### Crystals that contain nitrogen: Poisson's ratio, bulk modulus and volume per atom

Using MACE with MACE-MPA-0, the Poisson's ratio, bulk modulus and volume per atom were calculated for 10 crystals that contain nitrogen. The table below shows what came out.

| crystal | Poisson's ratio | bulk modulus (GPa) | volume per atom (Å³) |
|---|---|---|---|
| WMo2N3 (C2/m) | 0.2836 | 431.5 | 9.9 |
| ZrTiCrN3 (P3m1) | 0.2937 | 242.1 | 10.0 |
| HfTa2NbN4 (P2/m) | 0.4116 | 320.5 | 11.1 |
| Hf3VN4 (Pm-3m) | 0.2884 | 268.2 | 11.1 |
| Ta3W3N4 (P4mm) | 0.3520 | 294.8 | 11.7 |
| Zr3HfN4 (I4/mmm) | 0.2893 | 257.9 | 12.1 |
| Y3ScIn2N6 (Pmmm) | 0.2275 | 154.9 | 13.7 |
| Cd2SiSnN4 (Pc) | 0.3208 | 132.7 | 14.1 |
| Zr3Hf3N4O6 (Cm) | 0.3119 | 176.4 | 14.4 |
| Mg3Si2GeP3N3 (P31m) | 0.3154 | 98.5 | 15.8 |

Among these crystals, the bulk modulus is highest for WMo2N3, where it reaches 431.5 GPa. It is lowest for Mg3Si2GeP3N3, at 98.5 GPa. As a rule, crystals with a larger volume per atom have a lower bulk modulus, though the rule does not hold in every case. Ta3W3N4 does not follow this pattern. Its volume per atom of 11.7 Å³ is larger than the 10.0 Å³ of ZrTiCrN3, yet its bulk modulus, 294.8 GPa, is higher than that of ZrTiCrN3 (242.1 GPa). WMo2N3 and ZrTiCrN3 have nearly the same volume per atom, 9.9 Å³ and 10.0 Å³, but their bulk modulus differs clearly: 431.5 GPa against 242.1 GPa.